The following table holds results for 19 films with (010) faces, namely their electron affinity and band gap. These were computed with PBEsol in VASP 6.6.1.

| crystal | crystal structure | film | electron affinity (eV) | band gap (eV) |
|---|---|---|---|---|
| Sc3AlInN5(010) | Cm | 8.9 Å | 2.6 | 1.50 |
| MgCd2C3N6(010) | C2/m | 10.3 Å | 2.7 | 2.34 |
| YScInN3(010) | Imm2 | 9.4 Å | 2.7 | 1.18 |
| NaLiY2Se4(010) | C2/m | 4.1 Å | 2.8 | 2.73 |
| GaIn3As2P2(010) | Cm | 4.2 Å | 3.7 | 1.62 |
| Li2TiO3(010) | C2/c | 4.3 Å | 3.8 | 2.24 |
| YNbO4(010) | P2/c | 10.8 Å | 3.9 | 3.15 |
| Al2AsN(010) | Cm | 8.9 Å | 3.9 | 0.54 |
| Ga3InAs4(010) | Cm | 10.2 Å | 4.0 | 1.04 |
| AlGaIn3P5(010) | Imm2 | 8.1 Å | 4.2 | 1.10 |
| AgBi2S3Cl(010) | P2_1/m | 7.9 Å | 4.3 | 0.96 |
| Al3SbAsP(010) | Cm | 8.2 Å | 4.4 | 0.98 |
| Cd4HgTe4Se(010) | Imm2 | 11.4 Å | 4.4 | 0.80 |
| Zn3CdO4(010) | Cm | 5.0 Å | 4.6 | 1.30 |
| SiGeP2(010) | Cm | 6.9 Å | 4.7 | 0.30 |
| Al2GaIn3As3P3(010) | Cm | 6.1 Å | 4.8 | 0.43 |
| Si2GeN4(010) | P2_1/m | 4.5 Å | 5.2 | 0.70 |
| GeSnO4(010) | – | 7 Å, O at the surface | 6.4 | 1.06 |
| NaCoF4(010) | Cmmm | 7.1 Å | 7.2 | 0.27 |

Across most of the table, the crystals with a larger electron affinity are the ones with a smaller band gap. This does not hold for Zn3CdO4(010) and Al2AsN(010). Although Zn3CdO4(010) has the larger electron affinity of the two (4.6 eV against 3.9 eV), its band gap is larger, at 1.30 eV against 0.54 eV.